### A survey of point defects in crystals that contain nickel by calculated change in volume per atom, distance to the site's neighbours and density of states near the Fermi level

Listed below are 10 point defects in crystals that contain nickel, each with its change in volume per atom, distance to the site's neighbours and density of states near the Fermi level as calculated with LDA in VASP.

\begin{tabular}{lrrrrr}
\hline
crystal & crystal structure & defect & change in volume (\%) & mean distance to neighbours (Å) & DOS within 0.4 eV of the Fermi level (states/eV per atom) \\
\hline
Al6NiAg2Pt & Cm & 8.33\% Si & -0.365 & 2.822 & 0.2 \\
NiAg5Sn2 & Pmm2 & 12.5\% Ge & -0.507 & 2.808 & 0.3 \\
Ni3PtSi4 & R3 & 12.5\% Ge & 1.526 & 2.697 & 0.4 \\
NiPt3 & Cu3Au type & 16.7\% Zn & -2.064 & 2.672 & 1.1 \\
TiNiSi2 & P4/mmm & 12.5\% Pd & 1.538 & 2.664 & 0.5 \\
NiSi2 & fluorite & 6.25\% Bi & 5.828 & 2.502 & 0.3 \\
Ni & fcc & 12.5\% Zn & 2.171 & 2.440 & 1.3 \\
NbNiSi & half-Heusler & 25\% Co & -0.513 & 2.399 & 0.7 \\
MnNiP & P-62m & C-doped, cell of 27 atoms & -2.521 & 2.147 & 0.8 \\
FeCoNi2B4 & Pm & Mn-doped, cell of 32 atoms & 0.165 & 2.072 & 0.4 \\
\hline
\end{tabular}

Between C-doped MnNiP and NiSi2 with 6.25% Bi lies the full spread in change in volume per atom, from -2.521 % to 5.828 %. In this table the change in volume per atom and the density of states near the Fermi level show no clear relation. Averaged over the 4 crystals that contain silicon, the change in volume per atom comes to 2.095 %, while the others average -0.520 %.